This table collects 14 crystals that contain antimony. Their density and mean nearest-neighbour distance were calculated with the unnamed plane-wave code at the rVV10 level.

\begin{tabular}{lrrr}
\hline
crystal & structure & density (g/cm³) & mean nearest-neighbour distance (Å) \\
\hline
BSbN2 & Pmma & 4.9 & 1.62 \\
Al5InSbN5 & P3m1 & 4.3 & 2.00 \\
Al4B2Sb3N3 & P3m1 & 4.4 & 2.07 \\
ScGeSbS4 & R3m & 3.8 & 2.59 \\
ScGe2SbS5 & P3m1 & 3.9 & 2.66 \\
Zr2AlRh4Sb & R-3m & 9.0 & 2.68 \\
GeSnSb4S8 & C2/m & 4.5 & 2.72 \\
Bi2Sb2Te3S3 & Pm & 6.2 & 2.85 \\
AlGe2SbTe5 & P3m1 & 5.7 & 2.91 \\
GeSb2Te3S & Cm & 5.7 & 2.95 \\
GeSb2Te2Se2 & R-3m & 6.0 & 2.96 \\
YGe2SbTe5 & P3m1 & 5.8 & 3.02 \\
GeSnSb4Te8 & Cm & 6.0 & 3.04 \\
In2Bi2Sb2Te9 & C2/m & 6.6 & 3.06 \\
\hline
\end{tabular}

At the upper end of the mean nearest-neighbour distance range is In2Bi2Sb2Te9, with 3.06 Å. At the lower end is BSbN2, with 1.62 Å. On the whole, mean nearest-neighbour distance and density rise together here: a larger mean nearest-neighbour distance usually comes with a higher density. An example that goes the other way: the mean nearest-neighbour distance of YGe2SbTe5 (3.02 Å) is larger than that of Zr2AlRh4Sb (2.68 Å), and still YGe2SbTe5 has a lower density, 5.8 g/cm³ compared with 9.0 g/cm³.